Calculations with SevenNet-l3i5 in SevenNet provided the mean nearest-neighbour distance, elastic constant C11, Young's modulus and bulk modulus for the 13 crystals that contain nitrogen in the following table.

| crystal | mean nearest-neighbour distance (Å) | C11 (GPa) | Young's modulus (GPa) | bulk modulus (GPa) |
|---|---|---|---|---|
| VN (rock salt) | 2.0625 | 544.7 | 116.25 | 325.9 |
| HfN (rock salt) | 2.2686 | 487.9 | 307.20 | 259.5 |
| HfTi2CN2 (I4mm) | 2.1304 | 474.0 | 374.74 | 256.7 |
| TaVN2 (P-6m2) | 2.1284 | 463.0 | 254.79 | 334.5 |
| Si3N4 (P6_3/m) | 1.7443 | 385.4 | 294.59 | 227.6 |
| ZrMoN2 (P-6m2) | 2.2347 | 379.3 | 260.14 | 305.5 |
| YScInN3 (I4mm) | 2.2826 | 289.7 | 228.15 | 154.9 |
| Y2ScInN4 (I4/mmm) | 2.3464 | 274.2 | 230.92 | 154.9 |
| TiNbN2 (P3m1) | 1.9924 | 253.8 | 111.88 | 201.7 |
| ScZr4AlN2 (P-6m2) | 2.4826 | 201.5 | 129.99 | 138.6 |
| Mg4N (Pm-3m) | 2.3608 | 113.7 | 81.98 | 67.4 |
| Na3Sc3Ga2N6 (P-6) | 2.0286 | 111.3 | 109.94 | 80.0 |
| Al2In4As3N3 (P3m1) | 2.3113 | 85.2 | 47.85 | 76.0 |

Where the bulk modulus is higher, the elastic constant C11 is in most cases higher too. This does not hold for TaVN2 and HfN. The bulk modulus of TaVN2 is higher (334.5 GPa against 259.5 GPa), while its elastic constant C11 is lower (463.0 GPa against 487.9 GPa). The elastic constant C11 ranges from 85.2 GPa for Al2In4As3N3 to 544.7 GPa for VN.